### Table: elastic constant C11 and c-axis lattice thermal conductivity at 300 K, crystals of space group P-4m2 that contain nitrogen

Calculated elastic constant C11 and c-axis lattice thermal conductivity at 300 K for 8 crystals of space group P-4m2 that contain nitrogen (PBEsol, Quantum ESPRESSO).

```
crystal  C11 (GPa)  c-axis lattice thermal conductivity at 300 K (W/(m K))
YGaN2       225.21                                                      12
YInN2       198.30                                                      26
YScN2       197.77                                                      32
ScGaN2      278.57                                                      33
ScInN2      232.51                                                      37
ScAlN2      296.52                                                      57
GaAlN2      382.08                                                      69
B2PN        515.09                                                     125
```

Where the c-axis lattice thermal conductivity at 300 K is higher, the elastic constant C11 tends to be higher as well. Compare YScN2 with YGaN2: YScN2 has the higher c-axis lattice thermal conductivity at 300 K (32 W/(m K) against 12 W/(m K)) but the lower elastic constant C11 (197.77 GPa against 225.21 GPa). Of all entries, B2PN shows the highest c-axis lattice thermal conductivity at 300 K (125 W/(m K)) and YGaN2 the lowest (12 W/(m K)). In the series ScAlN2 57 W/(m K), ScGaN2 33 W/(m K), ScInN2 37 W/(m K), where a single element is exchanged down its group, the c-axis lattice thermal conductivity at 300 K does not move consistently either way. The 3 crystals that contain yttrium have a mean c-axis lattice thermal conductivity at 300 K of 23 W/(m K), the others one of 64 W/(m K).